Calculations with MACE-MPA-0, run in MACE 0.3.16, gave the formation energy, minimum optical phonon frequency and maximum zone-centre phonon frequency without LO shift of 14 crystals that contain indium, which are listed in the table.

| crystal | formation energy (eV/atom) | min. optical phonon at Γ (cm⁻¹) | max. phonon at Γ, no LO shift (cm⁻¹) |
|---|---|---|---|
| In2CdGeO6 (P-6m2) | −1.45 | −155.8 | 724 |
| Cs2ScInH6 (Fm-3m) | −0.18 | 60.9 | 1147 |
| Y3InO (Pm-3m) | −1.50 | 113.1 | 316 |
| In4Se2SCl (Cm) | −0.47 | −59.8 | 266 |
| InBSb2 (Cm) | 0.47 | 47.0 | 481 |
| In6SiS (P-6m2) | 0.12 | −55.0 | 268 |
| In2AuSb2 (Aea2) | −0.06 | 26.1 | 123 |
| AlIn5As5N (Pm) | −0.14 | −226.6 | 477 |
| NbInPb2O6 (Amm2) | −1.90 | 44.8 | 698 |
| In2Pt (antifluorite) | −0.50 | 126.8 | 130 |
| LaIn2SbO6 (R32) | −1.98 | −169.7 | 593 |
| GaInAsN (R3m) | −0.10 | 66.2 | 448 |
| In3Ir2 (P-3m1) | −0.15 | 82.8 | 168 |
| La3InO (Pm-3m) | −1.50 | 64.6 | 243 |

Of the crystals in the table, InBSb2 had the highest formation energy, at 0.47 eV/atom, and LaIn2SbO6 the lowest formation energy, at −1.98 eV/atom. The formation energy did not follow the maximum zone-centre phonon frequency without LO shift in any clear way across these crystals. The 5 crystals that contain oxygen had a mean formation energy of −1.67 eV/atom, against −0.11 eV/atom for the remaining crystals. A negative number in the phonon table denoted an imaginary frequency. We read each such case as a sign that the structure was unstable in this form.